Crystals that contain calcium: band gaps

For 6 crystals that contain calcium, band gaps were calculated with HSE06, using the unnamed plane-wave code. The table gives the results. All crystals were relaxed with PBE+D3(BJ) first. Mean atomic masses come from the formulas, not from the calculations.

```
crystal,mean atomic mass (u),band gap (eV)
Sr2CaZn2Sb2O8 (I4/mmm),47.8,0.000
CaMgCl4 (P2/m),34.4,6.363
Sr2CaFe2Sb2O8 (I4/mmm),46.6,0.000
CaMgCl4 (P-3m1),34.4,6.515
Sr2CaCu2Sb2O8 (I4/mmm),47.6,0.000
CaMg2HgO4 (R3m),44.2,2.463
```

Of the crystals listed, 3 contain antimony. For them the band gap averages 0.000 eV. The remaining crystals average 5.114 eV. Mean atomic mass and band gap tend to move in opposite directions. A higher mean atomic mass usually comes with a smaller band gap.